**Point defects in crystals that contain oxygen: change in volume per atom and distance to the site's neighbours**

We calculated the change in volume per atom and distance to the site's neighbours of 8 point defects in crystals that contain oxygen with PET-OMat-S, using UPET 0.3.1, and collect the values below.

\begin{tabular}{lrrrr}
\hline
crystal & crystal structure & defect & change in volume (\%) & mean distance to neighbours (Å) \\
\hline
Li2GeO3 & Cmc2\_1 & Al-doped, cell of 36 atoms & -0.4 & 1.78 \\
CsPH2O4 & P2\_1 & 25\% Sn & 7.6 & 1.97 \\
WO3 & P6/mmm & 16.7\% Ag & 0.4 & 2.01 \\
SnO2 & P4\_2/mnm & In-doped, cell of 24 atoms & 1.5 & 2.17 \\
Ba3ZnN2O & P4/mmm & Ge-doped, cell of 28 atoms & 5.3 & 2.24 \\
MgO & rock salt & 3.7\% F & 1.2 & 2.24 \\
ScAl3O6 & R3 & Ca-doped, cell of 40 atoms & 1.4 & 2.30 \\
La2AlGaO6 & R-3 & Sr-doped, cell of 30 atoms & 0.2 & 2.53 \\
\hline
\end{tabular}

The distance to the site's neighbours spans from 1.78 Å for Al-doped Li2GeO3 to 2.53 Å for Sr-doped La2AlGaO6. We find no clear link between the change in volume per atom and the distance to the site's neighbours for this set of crystals.